The following table collects the calculated elastic constant C13, effective electron mass and transverse speed of sound of 15 crystals of four elements. The calculations were carried out in the unnamed plane-wave code at the r2SCAN+rVV10 level.

| crystal | structure | C13 (GPa) | electron mass (mₑ) | transverse speed of sound (km/s) |
|---|---|---|---|---|
| ScAlGa2O6 | P-6m2 | 100 | 0.30 | 3.5 |
| Ba2TiPbO6 | P4mm | 79 | 0.42 | 3.3 |
| SrHfAl2O6 | P4/mmm | 120 | 0.59 | 4.7 |
| TiSnPb2O6 | P4mm | 92 | 0.49 | 2.7 |
| AlGaCu2O4 | P-3m1 | 104 | 0.57 | 3.6 |
| MgZnGe2O6 | R3 | 98 | 0.30 | 4.0 |
| YAlInN3 | P3m1 | 99 | 0.47 | 3.9 |
| ScPb2SbO6 | P4/mmm | 98 | 0.30 | 3.3 |
| ScAlIn2O6 | P-6m2 | 123 | 0.30 | 3.7 |
| YSc2AlO6 | R3 | 120 | 1.70 | 4.4 |
| MgHf2ZnO6 | R3 | 96 | 0.44 | 2.9 |
| YScInN3 | P3m1 | 97 | 0.49 | 4.2 |
| HfAl2SnO6 | P4/mmm | 131 | 0.53 | 4.3 |
| RbPb2AsBr2 | P-6m2 | 23 | 0.17 | 1.5 |
| YGaInN3 | P3m1 | 99 | 0.17 | 3.2 |

The transverse speed of sound and the elastic constant C13 tend to rise together across the table. The tendency does not hold for YScInN3 and ScAlGa2O6. With a transverse speed of sound of 4.2 km/s, YScInN3 exceeds ScAlGa2O6 (3.5 km/s), but the elastic constant C13 of YScInN3, 97 GPa, is lower than that of ScAlGa2O6, 100 GPa. The 4 crystals that contain lead have a mean transverse speed of sound of 2.7 km/s. For the remaining crystals the mean is 3.9 km/s. With respect to the transverse speed of sound, the extremes are SrHfAl2O6 at 4.7 km/s and RbPb2AsBr2 at 1.5 km/s. Whether each of these crystals can be synthesized is not decided by such calculations, and some are known only as computed structures.